Minimum direct gaps, crystals of four elements

Minimum direct gaps were calculated for 14 crystals of four elements with r2SCAN in GPAW and are collected below. Crystal structures were relaxed with rev-vdW-DF2 before these calculations. The mean atomic mass column comes from the formula, not from the calculations.

\begin{tabular}{lrrr}
\hline
crystal & structure & mean atomic mass (u) & minimum direct gap (eV) \\
\hline
AlGa2BN4 & P-6m2 & 29 & 1.83 \\
AlGe2SbS5 & P3m1 & 50 & 0.83 \\
ScGe2SbS5 & P3m1 & 52 & 0.92 \\
ZnGeSeS & P-6m2 & 62 & 0.79 \\
GeBiSb3S7 & P3m1 & 73 & 0.54 \\
CuBiNF & P3m1 & 76 & 0.83 \\
CdSnSeS & R3m & 86 & 0.81 \\
GeBi3SbS7 & P3m1 & 87 & 0.72 \\
PdPtSe2S2 & P2\_1 & 87 & 0.89 \\
ScGe2SbTe5 & P3m1 & 106 & 0.35 \\
LaGe2SbTe5 & P3m1 & 116 & 0.69 \\
Ge2BiSbTe5 & P3m1 & 124 & 0.40 \\
GeBiSb3Te7 & P3m1 & 128 & 0.24 \\
GeBi3SbTe7 & P3m1 & 143 & 0.52 \\
\hline
\end{tabular}

Where the mean atomic mass is higher, the minimum direct gap is mostly smaller. PdPtSe2S2 vs ZnGeSeS: the mean atomic mass of PdPtSe2S2 is higher (87 u vs 62 u), its minimum direct gap larger (0.89 eV vs 0.79 eV). Contrary to the trend.